## Computed lattice parameter b, density and mean nearest-neighbour distance for crystals of space group P2/m that contain sulfur

For 10 crystals of space group P2/m that contain sulfur I computed the lattice parameter b, density and mean nearest-neighbour distance with PET-OMat-S. The calculations were carried out in UPET 0.3.1, and the table summarizes the results. I obtained the mean atomic mass from the chemical formula alone, not from the calculations.

```
crystal,b (Å),density (g/cm³),mean nearest-neighbour distance (Å),mean atomic mass (u)
Pb4TeSeS2,4.3752,7.660,3.07,137.44
Pb2SeS,4.3200,7.645,3.04,131.36
HfPdTe2S2,3.7645,6.866,2.60,100.70
VPdTe2S2,3.6379,5.864,2.48,79.45
ZrHf3S8,3.6766,5.455,2.52,73.60
ZnReS4,3.6155,6.057,2.32,63.31
CrMoGe2S2,2.8217,5.609,2.36,59.55
CoAsS,3.3761,6.045,2.27,55.30
NaCrWS4,3.4045,4.535,2.46,55.30
CaTi2S4,3.5755,3.105,2.51,37.72
```

I observe a general tendency for the mean nearest-neighbour distance to be larger in crystals whose lattice parameter b is larger, with some exceptions. An exception is ZnReS4: its lattice parameter b of 3.6155 Å is larger than that of NaCrWS4 (3.4045 Å), but its mean nearest-neighbour distance is smaller, 2.32 Å compared with 2.46 Å.

I find the largest lattice parameter b for Pb4TeSeS2 (4.3752 Å) and the smallest lattice parameter b for CrMoGe2S2 (2.8217 Å). I find a mean lattice parameter b of 3.9259 Å for the 3 crystals that contain tellurium, and of 3.5414 Å for the rest.